### Table of minimum direct gap and effective electron mass for crystals of space group C2/m

Below are 8 crystals of space group C2/m, each with its minimum direct gap and effective electron mass as calculated with HSE06 in the unnamed code.

| crystal | minimum direct gap (eV) | electron mass (mₑ) |
|---|---|---|
| Si | 1.105 | 0.3 |
| ScAlIn2O6 | 3.244 | 0.3 |
| La2ScInO6 | 5.868 | 1.0 |
| ScAlGa2O6 | 3.610 | 0.4 |
| La2ScAlO6 | 5.570 | 0.7 |
| Y2ScAlO6 | 5.891 | 0.9 |
| Lu2ScAlO6 | 5.556 | 0.5 |
| La2ScGaO6 | 5.759 | 0.8 |

Crystals with a larger minimum direct gap mostly have a larger effective electron mass too. La2ScInO6 and Y2ScAlO6 are one counterexample. The minimum direct gap of Y2ScAlO6 (5.891 eV) is larger than that of La2ScInO6 (5.868 eV), but the effective electron mass of Y2ScAlO6 (0.9 mₑ) is smaller than that of La2ScInO6 (1.0 mₑ).

Some of these crystals exist only on paper, and calculations like these do not tell whether all of them can be made.